# Table of elastic constant C11 and estimated Vickers hardness, crystals of three elements

The table lists elastic constant C11 and estimated Vickers hardness for 9 crystals of three elements. All values were calculated with PBEsol in VASP.

| crystal | structure | C11 (GPa) | estimated Vickers hardness (GPa) |
|---|---|---|---|
| Ga2SbAs | R3m | 109 | 5.24 |
| Ga2BSb3 | P3m1 | 112 | 5.69 |
| Al4GaAs5 | I-4 | 115 | 6.03 |
| In3BP4 | P-43m | 119 | 6.16 |
| GaAlAs2 | I-42d | 109 | 6.21 |
| Al3As2N | I-4m2 | 179 | 7.02 |
| Al3PN2 | I-4m2 | 271 | 10.71 |
| GaAlN2 | I-42d | 278 | 16.97 |
| Si4SnC5 | I-4m2 | 447 | 23.38 |

Where the estimated Vickers hardness is higher, the elastic constant C11 is mostly higher too. GaAlAs2 and Al4GaAs5 break the trend. The estimated Vickers hardness is higher for GaAlAs2 (6.21 GPa) than for Al4GaAs5 (6.03 GPa). The elastic constant C11 is lower for GaAlAs2 (109 GPa) than for Al4GaAs5 (115 GPa). Si4SnC5 has the highest estimated Vickers hardness in the table, 23.38 GPa. The lowest estimated Vickers hardness belongs to Ga2SbAs, with 5.24 GPa. 4 crystals contain arsenic. Their mean estimated Vickers hardness is 6.12 GPa. For the others it is 12.58 GPa.